**A look at c-axis Drude plasma energy, elastic constant C12 and linear thermal expansion coefficient at 300 K in crystals of two elements**

Here are 8 crystals of two elements with their c-axis Drude plasma energy, elastic constant C12 and linear thermal expansion coefficient at 300 K. Every value comes from a PBEsol calculation run in VASP.

| crystal | structure | c-axis Drude plasma energy (eV) | C12 (GPa) | linear thermal expansion at 300 K (×10⁻⁶/K) |
|---|---|---|---|---|
| AgAu | P4/mmm | 8.343 | 101 | 14.91 |
| Al2Ni | P-3m1 | 6.415 | 106 | 13.65 |
| LuB2 | P6/mmm | 5.658 | 50 | 5.98 |
| NiCu | P4/mmm | 5.267 | 104 | 12.09 |
| ScAu2 | I4/mmm | 4.158 | 132 | 11.79 |
| Ga3Pt2 | P-3m1 | 4.044 | 118 | 11.93 |
| Al3W2 | I4/mmm | 4.025 | 166 | 7.17 |
| Ni4Mo | I4/m | 3.751 | 186 | 8.91 |

Look down the table and a trend appears: crystals whose elastic constant C12 is higher usually have a c-axis Drude plasma energy that is lower. Compare AgAu with LuB2. AgAu has a higher elastic constant C12, 101 GPa against 50 GPa, and still its c-axis Drude plasma energy, at 8.343 eV, is higher than that of LuB2, at 5.658 eV. Of all the crystals here, Ni4Mo has the highest elastic constant C12 (186 GPa) and LuB2 the lowest (50 GPa).